The table below gives the net spin moment per atom and density of 10 crystals that contain yttrium. All values were obtained from PBEsol calculations carried out in VASP 6.6.1.

```json
[
  {"crystal": "ErYCdHg", "structure": "F-43m", "net moment per atom (μB)": 0.622, "density (g/cm³)": 9.50},
  {"crystal": "BaY2NiO5", "structure": "Immm", "net moment per atom (μB)": 0.127, "density (g/cm³)": 6.33},
  {"crystal": "Y2Mn2O7", "structure": "Fd-3m", "net moment per atom (μB)": 0.545, "density (g/cm³)": 5.55},
  {"crystal": "YIn2Ru3", "structure": "P6/mmm", "net moment per atom (μB)": 0.276, "density (g/cm³)": 9.13},
  {"crystal": "YFeNiPt3", "structure": "P-6m2", "net moment per atom (μB)": 0.453, "density (g/cm³)": 13.48},
  {"crystal": "LaYCo4Au4As4", "structure": "Pm", "net moment per atom (μB)": 0.078, "density (g/cm³)": 10.99},
  {"crystal": "Y2Mn2S3O3", "structure": "P-4m2", "net moment per atom (μB)": 0.708, "density (g/cm³)": 4.60},
  {"crystal": "YMnCo", "structure": "Imma", "net moment per atom (μB)": 0.824, "density (g/cm³)": 7.40},
  {"crystal": "YCo3Ir2", "structure": "P6/mmm", "net moment per atom (μB)": 0.830, "density (g/cm³)": 12.22},
  {"crystal": "ErYAg6", "structure": "R-3m", "net moment per atom (μB)": 0.306, "density (g/cm³)": 9.57}
]
```

- YFeNiPt3 shows the highest density (13.48 g/cm³) and Y2Mn2S3O3 the lowest (4.60 g/cm³).
- For the crystals in the table, the density and the net spin moment per atom appear to be unrelated.
- Averaged over the 3 crystals that contain oxygen, the density is 5.49 g/cm³. For the other crystals the mean is 10.33 g/cm³.